This table gives calculated c-axis Drude plasma energy, c-axis product of resistivity and mean free path and elastic constant C44 for 11 crystals that contain copper. The method is r2SCAN, and the calculations were done in the unnamed code.

```
crystal   structure  c-axis Drude plasma energy (eV)  c-axis product of resistivity and mean free path (×10⁻¹⁶ Ω m²)  C44 (GPa)
Al2CuAg        P3m1                              6.4                                                           12.64      34.07
AlCuPt2       I-4m2                              7.5                                                            6.66      37.06
Al2CuAu        P3m1                              6.6                                                           12.27      37.10
InCu2Sb       P-6m2                              5.9                                                           15.24      48.46
Ta2CuW       P4/mmm                              5.3                                                            8.30      55.95
AlCuPt         P3m1                              7.8                                                            7.86      58.36
Nb2CuRu      P4/mmm                              3.2                                                           25.04      65.32
AlCuIr2        P3m1                              3.7                                                           13.26      90.80
CuAgIrRu       P4mm                              3.8                                                           19.04     102.02
TiAl2Cu      P4/mmm                              5.2                                                           10.12     105.76
Cu2RuMo      P4/mmm                              2.6                                                           28.47     127.73
```

There is a broad trend in the table. A higher elastic constant C44 tends to go with a lower c-axis Drude plasma energy, though not in every case. Compare AlCuPt with Al2CuAg. With 58.36 GPa against 34.07 GPa, AlCuPt has the higher elastic constant C44. Its c-axis Drude plasma energy, however, is higher, at 7.8 eV against 6.4 eV.

Taken as a group, the 3 crystals that contain ruthenium have a mean elastic constant C44 of 98.36 GPa. The remaining crystals have a mean of 58.45 GPa. Cu2RuMo has the highest elastic constant C44 in the table, 127.73 GPa. The lowest elastic constant C44 belongs to Al2CuAg, at 34.07 GPa.